**Calculated band gap and mean nearest-neighbour distance, crystals that contain aluminium**

I computed band gap and mean nearest-neighbour distance for 10 crystals that contain aluminium with WC, using SIESTA. The results are in the table.

| crystal | structure | band gap (eV) | mean nearest-neighbour distance (Å) |
|---|---|---|---|
| AlGa7Au4 | Amm2 | 0.000 | 2.636 |
| AlGa2As3 | I-4m2 | 0.826 | 2.466 |
| ScAl3N4 | P-43m | 3.162 | 1.939 |
| AlAg | Pbcm | 0.000 | 2.720 |
| Al4CuPt | I422 | 0.000 | 2.573 |
| Al2GaSb3 | P3m1 | 0.483 | 2.672 |
| AlBiO3 | R3c | 2.526 | 2.001 |
| AlAgTe2 | P3m1 | 0.000 | 2.758 |
| GaAlP2 | Pmc2_1 | 1.326 | 2.372 |
| Al4As3P | P-43m | 1.276 | 2.428 |

The mean nearest-neighbour distance ranges from 1.939 Å for ScAl3N4 to 2.758 Å for AlAgTe2. A larger mean nearest-neighbour distance tends to go with a smaller band gap, though not in every case. One exception: Al2GaSb3 has a larger mean nearest-neighbour distance than Al4CuPt, 2.672 Å against 2.573 Å, but its band gap is larger, 0.483 eV against 0.000 eV. With WC, calculated band gaps usually come out smaller than measured.